Each row of the table is one of 16 films with (010) faces that contain antimony. The columns give the surface energy and band gap. All entries were obtained with PBE in GPAW.

```json
[
  {"crystal": "Al2GaSbAs2(010)", "crystal structure": "Cm", "film": "4.2 Å", "surface energy (J/m²)": 0.47, "band gap (eV)": 1.718},
  {"crystal": "GaInSb2(010)", "crystal structure": "Cm", "film": "5.8 Å", "surface energy (J/m²)": 0.16, "band gap (eV)": 0.000},
  {"crystal": "PdBiSb(010)", "crystal structure": "P-1", "film": "10.9 Å", "surface energy (J/m²)": 0.35, "band gap (eV)": 0.000},
  {"crystal": "Ru2SbP(010)", "crystal structure": "Pmn2_1", "film": "12.9 Å", "surface energy (J/m²)": 1.47, "band gap (eV)": 0.000},
  {"crystal": "Sb2Te2Se(010)", "crystal structure": "Cm", "film": "6.3 Å", "surface energy (J/m²)": 0.33, "band gap (eV)": 0.000},
  {"crystal": "LiSbSe2(010)", "crystal structure": "Cm", "film": "5.7 Å", "surface energy (J/m²)": 0.09, "band gap (eV)": 0.784},
  {"crystal": "TaNbSb2(010)", "crystal structure": "Imm2", "film": "3.7 Å", "surface energy (J/m²)": 1.25, "band gap (eV)": 0.000},
  {"crystal": "Al2GaSb3(010)", "crystal structure": "Imm2", "film": "19.8 Å", "surface energy (J/m²)": 0.57, "band gap (eV)": 0.624},
  {"crystal": "GeSnSb2Te5(010)", "crystal structure": "Cm", "film": "9.3 Å", "surface energy (J/m²)": 0.18, "band gap (eV)": 0.000},
  {"crystal": "Na4VSbAs4(010)", "crystal structure": "I222", "film": "10.5 Å", "surface energy (J/m²)": 0.49, "band gap (eV)": 0.000},
  {"crystal": "InSb(010)", "crystal structure": "Pmmn", "film": "9.0 Å", "surface energy (J/m²)": 0.33, "band gap (eV)": 0.000},
  {"crystal": "Ga5Sb2As3(010)", "crystal structure": "Cm", "film": "8.4 Å", "surface energy (J/m²)": 0.48, "band gap (eV)": 0.881},
  {"crystal": "Al3Ga2Sb5(010)", "crystal structure": "Cm", "film": "8.8 Å", "surface energy (J/m²)": 0.50, "band gap (eV)": 0.769},
  {"crystal": "Ba2AlSb(010)", "crystal structure": "Amm2", "film": "10.5 Å", "surface energy (J/m²)": 0.60, "band gap (eV)": 0.000},
  {"crystal": "BiSb(010)", "crystal structure": "P2_1/m", "film": "13.4 Å", "surface energy (J/m²)": 0.41, "band gap (eV)": 0.000},
  {"crystal": "GaInSbAs(010)", "crystal structure": "Pmm2", "film": "19.8 Å", "surface energy (J/m²)": 0.39, "band gap (eV)": 0.000}
]
```

Sorting the crystals by band gap does not put them in any clear order of surface energy. Ru2SbP(010) has the highest surface energy of the table, 1.47 J/m². LiSbSe2(010) has the lowest, 0.09 J/m².